For 11 films with (11-20) faces that contain fluorine, the table gives the minimum direct gap, surface energy and ionisation energy as calculated in GPAW at the PBEsol level.

| crystal | crystal structure | film | minimum direct gap (eV) | surface energy (J/m²) | ionisation energy (eV) |
|---|---|---|---|---|---|
| CaCdF4(11-20) | R-3m | 5.7 Å | 4.035 | 0.6 | 6.72 |
| SrClF(11-20) | P6_3/mmc | 8.2 Å | 5.298 | 0.5 | 6.77 |
| LuF3(11-20) | P-3m1 | 7.7 Å | 6.199 | 0.5 | 8.17 |
| KYF4(11-20) | R-3m | 5.9 Å | 6.334 | 0.4 | 7.86 |
| SrPbF4(11-20) | R-3m | 8.3 Å | 4.801 | 0.4 | 6.18 |
| LaAgF4(11-20) | R-3m | 4.1 Å | 3.740 | 0.3 | 6.73 |
| NaTlF2(11-20) | R-3m | 7.0 Å | 3.092 | 0.3 | 5.37 |
| CsRbSnF6(11-20) | P3m1 | 9.3 Å | 5.109 | 0.3 | 8.14 |
| CsRbTiF6(11-20) | P3m1 | 12.1 Å | 4.551 | 0.3 | 7.77 |
| Cs2HF(11-20) | R-3m | 8.6 Å | 2.470 | 0.2 | 3.07 |
| AgHF2(11-20) | R-3m | 5.5 Å | 1.987 | 0.2 | 5.91 |

There is a tendency for the ionisation energy to be higher when the minimum direct gap is larger. SrPbF4(11-20) and LaAgF4(11-20) go against this tendency. SrPbF4(11-20) has the larger minimum direct gap (4.801 eV against 3.740 eV), yet its ionisation energy is lower: 6.18 eV against 6.73 eV.